### Maximum zone-centre phonon frequency without LO shift and volume per atom of crystals that contain sulfur

Here we list maximum zone-centre phonon frequency without LO shift and volume per atom for 15 crystals that contain sulfur. The calculations used MACE-MPA-0 and were run in MACE.

| crystal | structure | max. phonon at Γ, no LO shift (cm⁻¹) | volume per atom (Å³) |
|---|---|---|---|
| Sn4TeSeS2 | I-4m2 | 171.6 | 27.8 |
| InAuS2 | C2/m | 227.0 | 21.3 |
| ZrHf2S6 | Immm | 267.0 | 20.3 |
| Zn3HgTe2S2 | P3m1 | 270.9 | 26.4 |
| Sr2SBr2 | Ibam | 274.7 | 36.8 |
| MgPbS2 | P3m1 | 288.1 | 29.1 |
| Zn2Cd2SeS3 | P3m1 | 305.6 | 24.0 |
| TaNb3S8 | Cmmm | 371.9 | 20.4 |
| KYHf2S6 | Amm2 | 405.7 | 24.9 |
| Y2SO2 | P-3m1 | 410.3 | 16.7 |
| ZrSO | I-4m2 | 486.3 | 19.3 |
| TiSnS2O2 | Cmmm | 591.9 | 16.0 |
| Zr3HfS4O4 | Cmmm | 619.8 | 17.3 |
| YNbSN2 | P-6m2 | 683.5 | 15.2 |
| LiBS2 | R3m | 772.9 | 15.1 |

The largest volume per atom belongs to Sr2SBr2 (36.8 Å³). The smallest volume per atom belongs to LiBS2 (15.1 Å³). The table shows a trend. Where the volume per atom is larger, the maximum zone-centre phonon frequency without LO shift is mostly lower. The trend does not hold for MgPbS2 and InAuS2. Volume per atom: 29.1 Å³ for MgPbS2, 21.3 Å³ for InAuS2. Maximum zone-centre phonon frequency without LO shift: 288.1 cm⁻¹ for MgPbS2, 227.0 cm⁻¹ for InAuS2. So MgPbS2 has the larger volume per atom, but its maximum zone-centre phonon frequency without LO shift is higher. Likewise, KYHf2S6 has a larger volume per atom than ZrHf2S6, 24.9 Å³ against 20.3 Å³, but a higher maximum zone-centre phonon frequency without LO shift, 405.7 cm⁻¹ against 267.0 cm⁻¹. The 4 crystals that contain oxygen have a mean volume per atom of 17.3 Å³. The others have a mean of 23.8 Å³.